The table below lists the degree of spin polarisation near the Fermi level, density and lattice parameter a of 9 crystals of space group P-6m2, calculated with r2SCAN+rVV10 in VASP. As a quantity determined by the formula, the mean atomic mass is not among the calculated results.

```
crystal  degree of spin polarisation (%)  density (g/cm³)  mean atomic mass (u)  a (Å)
VMoP2I2                             97.9            5.205                    77   3.70
Cr2SbTe                             91.8            6.654                    88   4.04
MnTeS                               83.9            5.343                    72   3.57
ReMoTe4                             74.4            8.447                   132   3.59
ReMoS4                              65.1            6.295                    68   3.20
VWS4                                55.8            5.631                    61   3.17
VMoP2F2                             46.6            4.883                    41   2.75
ZrCrN2                              43.7            6.664                    43   3.06
VWSe2S2                             33.7            6.598                    76   3.25
```

There is a general tendency for the lattice parameter a to be larger when the degree of spin polarisation near the Fermi level is higher. The tendency does not hold for VWS4 and VWSe2S2: VWS4 has the higher degree of spin polarisation near the Fermi level of the two, 55.8 % against 33.7 %, but its lattice parameter a, 3.17 Å, is smaller than that of VWSe2S2, 3.25 Å. Values of the degree of spin polarisation near the Fermi level extend from 97.9 % in the case of VMoP2I2 to 33.7 % in the case of VWSe2S2.